**Calculated effective electron mass, mean nearest-neighbour distance and net spin moment per atom of crystals that contain oxygen**

The effective electron mass, mean nearest-neighbour distance and net spin moment per atom shown here for 7 crystals that contain oxygen were not measured but calculated, with PBEsol as implemented in the unnamed code.

```json
[
  {"crystal": "MgCoGeO4", "structure": "Imma", "electron mass (mₑ)": 0.5, "mean nearest-neighbour distance (Å)": 1.93, "net moment per atom (μB)": 0.00},
  {"crystal": "La2MnCdO6", "structure": "R3", "electron mass (mₑ)": 2.9, "mean nearest-neighbour distance (Å)": 2.03, "net moment per atom (μB)": 0.30},
  {"crystal": "Mg4VO5", "structure": "I4/m", "electron mass (mₑ)": 0.3, "mean nearest-neighbour distance (Å)": 2.10, "net moment per atom (μB)": 0.30},
  {"crystal": "Sr2MnPbO6", "structure": "P-3m1", "electron mass (mₑ)": 0.5, "mean nearest-neighbour distance (Å)": 2.05, "net moment per atom (μB)": 0.30},
  {"crystal": "Ni3SO6", "structure": "R3", "electron mass (mₑ)": 3.5, "mean nearest-neighbour distance (Å)": 1.79, "net moment per atom (μB)": 0.60},
  {"crystal": "GdAl2GaO6", "structure": "Cm", "electron mass (mₑ)": 0.8, "mean nearest-neighbour distance (Å)": 1.86, "net moment per atom (μB)": 0.70},
  {"crystal": "NaMnPO4", "structure": "Pnma", "electron mass (mₑ)": 1.2, "mean nearest-neighbour distance (Å)": 1.74, "net moment per atom (μB)": 0.71}
]
```

The net spin moment per atom was largest for NaMnPO4, at 0.71 μB, and smallest for MgCoGeO4, at 0.00 μB. Crystals with a larger mean nearest-neighbour distance generally had a smaller net spin moment per atom. A comparison of Mg4VO5 and MgCoGeO4 gave a contrary result: Mg4VO5 had a larger mean nearest-neighbour distance (2.10 Å, against 1.93 Å for MgCoGeO4), but its net spin moment per atom was larger (0.30 μB, against 0.00 μB).